Crystals that contain magnesium: Young's modulus, minimum optical phonon frequency, volume per atom and density

The table lists Young's modulus, minimum optical phonon frequency, volume per atom and density for 17 crystals that contain magnesium. All values were calculated with rigid-ion Morse in LAMMPS 22 Jul 2025.

| crystal | structure | Young's modulus (GPa) | min. optical phonon at Γ (cm⁻¹) | volume per atom (Å³) | density (g/cm³) |
|---|---|---|---|---|---|
| MgO | wurtzite | 78 | 160.1 | 12.059 | 2.775 |
| Mg2TiSiO6 | Cm | 162 | 130.2 | 10.995 | 3.331 |
| Mg2GeO4 | I-42d | 86 | 116.6 | 12.355 | 3.557 |
| MgSc4ZnO8 | F-43m | 190 | 176.9 | 11.925 | 3.954 |
| MgZnAl4O8 | Cm | 108 | 115.3 | 9.584 | 4.030 |
| MgAl4CoO8 | F-43m | 217 | 211.7 | 9.379 | 4.036 |
| Li2MgGeO4 | C2/m | 158 | 193.3 | 8.895 | 4.079 |
| MgZnO2 | Cmmm | 63 | 62.3 | 12.378 | 4.081 |
| Sr2Li2Mg2O5 | P-3m1 | 123 | 90.6 | 11.654 | 4.115 |
| MgCo3O4 | Amm2 | 58 | 58.8 | 12.531 | 4.391 |
| MgCo3O4 | Cm | 89 | 114.3 | 11.999 | 4.586 |
| Mg2Zn5O7 | Cm | 98 | 82.7 | 11.785 | 4.907 |
| MgNiO2 | C2/m | 270 | 153.8 | 9.356 | 5.102 |
| MgZn4O5 | I-4 | 100 | 163.5 | 11.747 | 5.171 |
| MgZn4O5 | P6_3mc | 103 | 33.9 | 11.714 | 5.186 |
| MgZn6O7 | Cm | 102 | 97.2 | 11.720 | 5.349 |
| MgZn6O7 | R3m | 102 | 40.6 | 11.718 | 5.350 |

Of all entries, MgNiO2 has the highest Young's modulus (270 GPa) and MgCo3O4 (Amm2) the lowest (58 GPa). A tendency is seen: as the volume per atom rises, the Young's modulus mostly falls. The trend is not followed by MgSc4ZnO8 and MgZn4O5 (P6_3mc). The volume per atom of MgSc4ZnO8 is larger (11.925 Å³, against 11.714 Å³ for MgZn4O5 (P6_3mc)), while the Young's modulus of MgSc4ZnO8, at 190 GPa, is higher than the 103 GPa of MgZn4O5 (P6_3mc). A close match in volume per atom is found for MgO and MgSc4ZnO8, at 12.059 Å³ and 11.925 Å³. In Young's modulus they are clearly apart, at 78 GPa and 190 GPa.